# Computed elastic constant C12, maximum zone-centre phonon frequency without LO shift, elastic constant C11 and Young's modulus: crystals that contain selenium

For this exercise we took 7 crystals that contain selenium and calculated their elastic constant C12, maximum zone-centre phonon frequency without LO shift, elastic constant C11 and Young's modulus with PET-OMAD-S, using UPET 0.3.1. The results are in the table.

| crystal | structure | C12 (GPa) | max. phonon at Γ, no LO shift (cm⁻¹) | C11 (GPa) | Young's modulus (GPa) |
|---|---|---|---|---|---|
| Mg4TeSe3 | P-43m | 38.19 | 301.9 | 50 | 30 |
| MgHgTeSe | R3m | 36.71 | 242.6 | 62 | 29 |
| NaLiSe | P4/nmm | 8.85 | 399.9 | 66 | 51 |
| Hg5Te2Se3 | R3m | 36.59 | 170.7 | 67 | 33 |
| GaCdSbSe | R3m | 34.05 | 220.6 | 82 | 55 |
| Sc2Se3 | R-3c | 46.44 | 290.5 | 99 | 79 |
| WSe3 | P6/mmm | 34.36 | 265.2 | 124 | 72 |

Next we compared the elastic constant C11 with the Young's modulus. Crystals with a higher elastic constant C11 mostly had a higher Young's modulus as well, though not in every case. The trend breaks for MgHgTeSe and Mg4TeSe3. Although the elastic constant C11 of MgHgTeSe is higher (62 GPa, compared with 50 GPa for Mg4TeSe3), the Young's modulus of MgHgTeSe is lower (29 GPa, compared with 30 GPa). It was also useful to average by group. For the 3 crystals that contain tellurium, the mean elastic constant C11 came to 60 GPa, compared with 93 GPa for the remaining crystals. The highest elastic constant C11 in the table belonged to WSe3, with 124 GPa, and the lowest to Mg4TeSe3, with 50 GPa.